The maximum gap near the Fermi level and distance to the site's neighbours of 18 point defects in crystals that contain oxygen are listed in the table below. All values were calculated at the LDA level with VASP 6.6.1.

\begin{tabular}{lrrrr}
\hline
crystal & crystal structure & defect & max. gap near the Fermi level (eV) & mean distance to neighbours (Å) \\
\hline
Mg2AlGa3O8 & Imm2 & Si-doped, cell of 28 atoms & 3.099 & 1.82 \\
MgZn2CdO4 & Pmm2 & Ga-doped, −3\% biaxial strain in the (100) plane, cell of 32 atoms & 0.905 & 1.86 \\
SrTiO3 & cubic perovskite & Ni-doped, cell of 40 atoms & 0.416 & 1.87 \\
MgSiO3 & C2/m & F-doped, cell of 30 atoms & 3.646 & 1.88 \\
TiSiO4 & Cmmm & Ga-doped, cell of 24 atoms & 1.661 & 1.95 \\
Mg2ZnO3 & P-3m1 & 12.5\% Al & 2.613 & 1.96 \\
MgZnO2 & P3m1 & 12.5\% N & 0.789 & 1.98 \\
LiNbO3 & R3c & Ta-doped, cell of 40 atoms & 3.475 & 1.98 \\
HfTi3O8 & P2/m & 6.25\% N & 1.668 & 2.02 \\
LaScAlBiO6 & R3 & Sn-doped, cell of 40 atoms & 2.303 & 2.05 \\
ZrSO & P2\_13 & 12.5\% N & 2.201 & 2.05 \\
HfTiO4 & P-42\_1m & Zr-doped, cell of 24 atoms & 2.421 & 2.07 \\
GaInO3 & P6\_3/mmc & Sn-doped, cell of 30 atoms & 1.469 & 2.11 \\
Mg3Zn2O5 & C2/m & Cu-doped, cell of 30 atoms & 1.856 & 2.11 \\
ThHf2O6 & P-31m & 16.7\% N & 3.263 & 2.22 \\
LuScO3 & P3m1 & Pb-doped, cell of 30 atoms & 2.286 & 2.23 \\
TiO2 & I4/mmm & 6.25\% Cl & 1.371 & 2.24 \\
La3YO6 & P3m1 & Cl-doped, cell of 30 atoms & 3.353 & 2.89 \\
\hline
\end{tabular}

Of all entries, Cl-doped La3YO6 shows the largest distance to the site's neighbours (2.89 Å) and Si-doped Mg2AlGa3O8 the smallest (1.82 Å). The distance to the site's neighbours does not vary in any systematic way with the maximum gap near the Fermi level for these crystals.